We ran r2SCAN+SOC calculations in the unnamed plane-wave code for 7 crystals of space group C222, and the table shows the resulting lattice parameter c, mean nearest-neighbour distance and formation energy. No calculation was needed for the mean atomic mass, because it is set by the formula of each crystal.

```
crystal   c (Å)  mean nearest-neighbour distance (Å)  formation energy (eV/atom)  mean atomic mass (u)
Ti2VGe6   6.706                                 2.62                      -0.303                 64.72
Ti2TaGe6  6.776                                 2.66                      -0.337                 79.16
Ti2NbGe6  6.785                                 2.66                      -0.377                 69.38
TiMo2Si6  6.457                                 2.51                      -0.471                 45.36
TiV2Si6   6.388                                 2.49                      -0.481                 35.36
TiTa2Si6  6.560                                 2.56                      -0.496                 64.25
TiNb2Si6  6.575                                 2.56                      -0.542                 44.69
```

There is a general trend in the table for the lattice parameter c to be larger where the mean nearest-neighbour distance is larger.